## A table of formation energy and mean nearest-neighbour distance for crystals of space group I4/mmm

Using SevenNet-l3i5 in SevenNet 0.13.0, we calculated the formation energy and mean nearest-neighbour distance of 9 crystals of space group I4/mmm, and the results are listed below. Unlike the other columns, the mean atomic mass comes straight from the formula rather than from the calculations.

```
crystal        formation energy (eV/atom)  mean nearest-neighbour distance (Å)  mean atomic mass (u)
PtRhIr2                            0.0075                               2.7497                 170.6
Nd2SbO2                           -2.6030                               2.5898                  88.4
Ba2SrHf4PbO12                     -3.1668                               2.2529                  73.8
SrCu2Ge2                          -0.3734                               2.6488                  72.0
Y2AuO4                            -2.3576                               2.1993                  62.7
Ba3Zr2O7                          -3.1304                               2.2899                  58.9
MnNi3                             -0.0993                               2.5071                  57.8
Mg4Sb2O                           -0.9674                               2.3937                  51.0
SrLi2Nb2O7                        -2.6069                               2.0632                  33.3
```

At the top end of the formation energy range sits PtRhIr2 with 0.0075 eV/atom, and at the bottom end sits Ba2SrHf4PbO12 with -3.1668 eV/atom. A higher formation energy mostly comes with a larger mean nearest-neighbour distance in this table, though not in every case. Exceptions exist. For Y2AuO4, the formation energy is -2.3576 eV/atom and the mean nearest-neighbour distance 2.1993 Å, for Ba3Zr2O7 they are -3.1304 eV/atom and 2.2899 Å, so the formation energy of Y2AuO4 is higher while its mean nearest-neighbour distance is smaller.